The table brings together 10 crystals of space group P4/nmm and their mean nearest-neighbour distance and formation energy, every figure the result of a calculation with PET-OMat-S, run in UPET.

```
crystal,mean nearest-neighbour distance (Å),formation energy (eV/atom)
ScAlN2,2.016,-1.5261
HfMnP,2.480,-1.0360
ScGaN2,2.075,-0.9808
LiFeP,2.337,-0.6699
TiAu,2.737,-0.4528
NaZnP,2.663,-0.4174
YMnC,2.257,-0.2907
TaSiGe,2.714,-0.2742
Ti2NiCu,2.546,-0.2455
TiAl,2.835,-0.1865
```

Where the formation energy is higher, the mean nearest-neighbour distance is usually larger as well. The comparison of Ti2NiCu with TiAu goes against the trend. With -0.2455 eV/atom to -0.4528 eV/atom, Ti2NiCu has the higher formation energy, but with 2.546 Å to 2.737 Å, its mean nearest-neighbour distance is the smaller of the two. Among the 3 crystals that contain titanium, the mean formation energy comes to -0.2949 eV/atom, whereas the other crystals average -0.7422 eV/atom. Of all the crystals here, TiAl has the highest formation energy, at -0.1865 eV/atom, and ScAlN2 the lowest formation energy, at -1.5261 eV/atom.